We report the Young's modulus, bulk modulus and elastic constant C13 of 11 crystals that contain hafnium. The values were obtained from MACE-MPA-0 calculations in MACE.

```
crystal     structure  Young's modulus (GPa)  bulk modulus (GPa)  C13 (GPa)
ZrHf2NbO8         R3m                  254.3                 259      226.6
Zr2HfNbN4         R3m                  303.9                 270      211.4
Hf3Nb2SiN6      P-3m1                  248.3                 247      202.5
Hf3V2N5          R-3m                  297.4                 241      165.3
HfMoP2          P-3m1                  275.4                 195      164.7
HfTiVN3          I4mm                  316.6                 254      152.4
Zr3Hf2N5       I4/mmm                  326.6                 262      146.5
HfGe2SnO8       I-4m2                  198.1                 191      133.8
Hf2TiC2N         I4mm                  469.0                 275      127.6
Hf3CrC2N2        P4mm                  357.4                 242      123.9
Ba3Hf2PbO9     P4/mmm                  197.2                 134       74.1
```

Across the table, the Young's modulus spans from 197.2 GPa for Ba3Hf2PbO9 up to 469.0 GPa for Hf2TiC2N. The bulk modulus mostly increases with the Young's modulus, so a higher Young's modulus usually means a higher bulk modulus. The tendency does not hold for Hf3CrC2N2 and ZrHf2NbO8. Although Hf3CrC2N2 has a higher Young's modulus, 357.4 GPa compared with 254.3 GPa, its bulk modulus of 242 GPa is lower than the 259 GPa of ZrHf2NbO8. A further exception is found for Hf3V2N5 relative to Hf3Nb2SiN6. Its Young's modulus of 297.4 GPa is higher than the value of 248.3 GPa for Hf3Nb2SiN6. Its bulk modulus, however, is lower, at 241 GPa compared with 247 GPa. Averaged over the 3 crystals that contain oxygen, the Young's modulus is 216.5 GPa, against 324.3 GPa for the rest. HfGe2SnO8 and Ba3Hf2PbO9 have nearly the same Young's modulus, 198.1 GPa and 197.2 GPa, but their bulk modulus differs clearly, 191 GPa against 134 GPa.

Whether all of these crystals can be made is not settled by such calculations. Some of them exist only on paper.